Calculated defect formation energy and density of states near the Fermi level of point defects in crystals that contain palladium

Calculations with PBEsol in GPAW were carried out for 14 point defects in crystals that contain palladium. The table gives the resulting defect formation energy and density of states near the Fermi level.

| crystal | crystal structure | defect | defect formation energy (eV) | DOS within 0.4 eV of the Fermi level (states/eV per atom) |
|---|---|---|---|---|
| PdPtSi2 | P2_1/m | Si vacancy (site 1 of 2), cell of 31 atoms | 1.06 | 0.23 |
| BaPd2TeC | P4mm | C vacancy, cell of 29 atoms | -1.94 | 0.44 |
| Al3Pd5 | Pbam | Al-on-Pd antisite (next to 6 Al and 7 Pd), cell of 32 atoms | -0.31 | 0.34 |
| LiGa2Pd | Heusler | Pd-on-Ga antisite, cell of 32 atoms | -0.13 | 0.28 |
| PdPt3Si2 | Amm2 | Si-on-Pd antisite (site 1 of 2), cell of 36 atoms | 2.15 | 0.21 |
| PdSe2 | Pa-3 | Se-on-Pd antisite, cell of 24 atoms | 2.51 | 0.55 |
| PdTe2 | CdI2 type | O interstitial, cell of 28 atoms | 0.06 | 0.44 |
| NiPdSi4 | R-3m | Pd vacancy, cell of 23 atoms | 1.91 | 0.32 |
| Al4Cu4PdSn | Cm | Al-on-Cu antisite (next to 4 Al, 3 Cu, 1 Pd and 2 Sn), cell of 30 atoms | 0.85 | 0.25 |
| LiPd2Sn | Heusler | Sn-on-Li antisite, cell of 32 atoms | 1.17 | 0.39 |
| Cu2AgPd | P4/mmm | Cu vacancy, cell of 31 atoms | 1.07 | 0.33 |
| TiPdGe | P-62m | Ge vacancy (next to 6 Pd and 3 Ti), cell of 26 atoms | 1.53 | 0.67 |
| NaYPd10 | P6/mmm | Pd vacancy (8-fold site), cell of 35 atoms | 1.28 | 0.85 |
| PdSi | Pnma | Pd vacancy, cell of 31 atoms | 0.91 | 0.27 |

The density of states near the Fermi level ranges from 0.21 states/eV per atom for the Si-on-Pd antisite in PdPt3Si2 to 0.85 states/eV per atom for the Pd vacancy in NaYPd10. Within this set, the defect formation energy shows no evident dependence on the density of states near the Fermi level. The 4 crystals that contain silicon have a mean density of states near the Fermi level of 0.26 states/eV per atom, the remaining ones a mean of 0.45 states/eV per atom. For the defect energies, the defects are neutral and atoms are exchanged with the pure elements.